**Crystals of space group Ama2: shear modulus and volume per atom**

The table lists the shear modulus and volume per atom of 13 crystals of space group Ama2, calculated with PET-OMat-S in UPET. Unlike the other columns, the mean atomic mass is not a result of the calculations but of the formula. Whether each of these crystals can actually be made is not established by the calculations, and some are known only on paper.

\begin{tabular}{lrrr}
\hline
crystal & shear modulus (GPa) & volume per atom (Å³) & mean atomic mass (u) \\
\hline
Hf3TaSiGe & 98.6 & 18.363 & 136 \\
CuAgHgGeTe4 & 10.4 & 31.580 & 119 \\
Ag2HgGeTe3Se & 12.8 & 31.835 & 119 \\
TaMnZn & 68.2 & 14.066 & 100 \\
CuAgHgGeSe4 & 12.5 & 26.010 & 95 \\
Cu2AgSn & 13.2 & 16.280 & 88 \\
CuAgHgGeS4 & 14.8 & 22.435 & 72 \\
BeCu2SnSe4 & 19.0 & 22.211 & 71 \\
GaCuSiSe4 & 20.5 & 24.136 & 68 \\
NbCr2Ga & 66.8 & 14.046 & 67 \\
NbV2Zn & 35.9 & 14.965 & 65 \\
VMnZn & 42.7 & 13.245 & 57 \\
CdCu2SiS4 & 14.6 & 20.540 & 49 \\
\hline
\end{tabular}

The shear modulus is highest for Hf3TaSiGe (98.6 GPa) and lowest for CuAgHgGeTe4 (10.4 GPa). The volume per atom tends to be smaller where the shear modulus is higher.

An exception: the shear modulus of GaCuSiSe4 is higher than that of Cu2AgSn (20.5 GPa against 13.2 GPa), but its volume per atom is larger (24.136 Å³ against 16.280 Å³). A further counterexample is Hf3TaSiGe compared with VMnZn. Its shear modulus is higher (98.6 GPa against 42.7 GPa), and its volume per atom is nevertheless larger (18.363 Å³ against 13.245 Å³).